Calculated mean nearest-neighbour distance, surface energy and work function of films with (100) faces

Below are calculated mean nearest-neighbour distance, surface energy and work function for 7 films with (100) faces. The values come from PBEsol calculations run in VASP.

```
crystal           crystal structure    film  mean nearest-neighbour distance (Å)  surface energy (J/m²)  work function (eV)
SrPd2As2(100)                I4/mmm   6.5 Å                                2.606                   0.92               3.923
LaAl3Cu(100)                   I4mm   8.5 Å                                2.598                   1.45               3.967
YNi2P2(100)                  I4/mmm   5.7 Å                                2.329                   1.75               4.078
TaAs2(100)                     C2/m   8.1 Å                                2.606                   1.69               4.692
Cu2As(100)                   P4/nmm   5.6 Å                                2.391                   1.05               4.817
Al6Co2RhRu3(100)               P2/m  18.6 Å                                2.504                   2.56               4.847
CoP(100)                       Pnma   5.0 Å                                2.167                   2.45               5.234
```

CoP(100) marks the upper end of the work function range with 5.234 eV, and SrPd2As2(100) the lower end with 3.923 eV. Across the table, work function and surface energy largely rise together.

The trend does not hold for Cu2As(100) compared with YNi2P2(100). With a work function of 4.817 eV against 4.078 eV, Cu2As(100) still has the lower surface energy, 1.05 J/m² against 1.75 J/m². For Cu2As(100) and Al6Co2RhRu3(100) the work function nearly matches (4.817 eV, 4.847 eV), while the surface energy clearly does not (1.05 J/m², 2.56 J/m²).